Here you will find calculated values of the minimum direct gap, ionisation energy and electron affinity for 9 films with (001) faces. The calculations were done with LDA in GPAW. The calculations use structures that had first been relaxed with PBEsol.

| crystal | crystal structure | film | minimum direct gap (eV) | ionisation energy (eV) | electron affinity (eV) |
|---|---|---|---|---|---|
| PtI2(001) | P2_1/c | 13.4 Å | 0.6 | 5.799 | 5.2 |
| PbTe(001) | rock salt | 9.7 Å | 0.7 | 4.755 | 4.0 |
| Bi2Se3(001) | Pnma | 11.4 Å | 1.1 | 5.625 | 4.6 |
| Zr3S2O4(001) | – | 8 Å, S at the surface | 1.6 | 6.850 | 5.5 |
| Hf2SeO3(001) | – | 10 Å, Se at the surface | 2.0 | 6.435 | 4.4 |
| AgCl(001) | rock salt | 21.8 Å | 2.1 | 5.595 | 4.9 |
| CaMgO4(001) | P2_1/c | 10.3 Å | 3.2 | 4.892 | 1.9 |
| RbCl(001) | rock salt | 13.1 Å | 4.6 | 6.266 | 1.7 |
| KF(001) | rock salt | 21.2 Å | 5.5 | 6.414 | 0.9 |

KF(001) has the largest minimum direct gap in this set, 5.5 eV, while PtI2(001) has the smallest, 0.6 eV. The minimum direct gap and the electron affinity tend to run in opposite directions here: a larger minimum direct gap usually comes with a smaller electron affinity. AgCl(001) and PbTe(001) go against this tendency. The minimum direct gap of AgCl(001) (2.1 eV) is larger than that of PbTe(001) (0.7 eV), yet its electron affinity (4.9 eV) is larger than the electron affinity of PbTe(001) (4.0 eV).